For 12 crystals of space group Cmcm, the table gives the heat capacity at 300 K and mean nearest-neighbour distance, as calculated with PBEsol in Quantum ESPRESSO 7.5.

```
crystal,isobaric heat capacity at 300 K (J/(K·mol of atoms)),mean nearest-neighbour distance (Å)
MgSO4,16.27,1.5710
CdSO4,17.06,1.6127
VAlO4,17.20,1.7378
VGaO4,18.19,1.7501
VInO4,18.57,1.7773
TiSi2,21.45,2.4854
SrCaZnN2,21.58,2.0653
HfSi,22.40,2.5487
YGe,24.53,2.7945
CaGe,24.55,2.8227
Mg2Cd,24.93,3.0263
InBr,26.59,2.9895
```

Mean nearest-neighbour distance and heat capacity at 300 K mostly rise together: a larger mean nearest-neighbour distance usually means a higher heat capacity at 300 K. This does not hold for TiSi2 and SrCaZnN2. The mean nearest-neighbour distance of TiSi2, 2.4854 Å, exceeds the 2.0653 Å of SrCaZnN2, but the heat capacity at 300 K of TiSi2 is lower: 21.45 J/(K·mol of atoms) against 21.58 J/(K·mol of atoms). Of the crystals, 5 contain oxygen. Their mean heat capacity at 300 K is 17.46 J/(K·mol of atoms), against 23.72 J/(K·mol of atoms) for the others.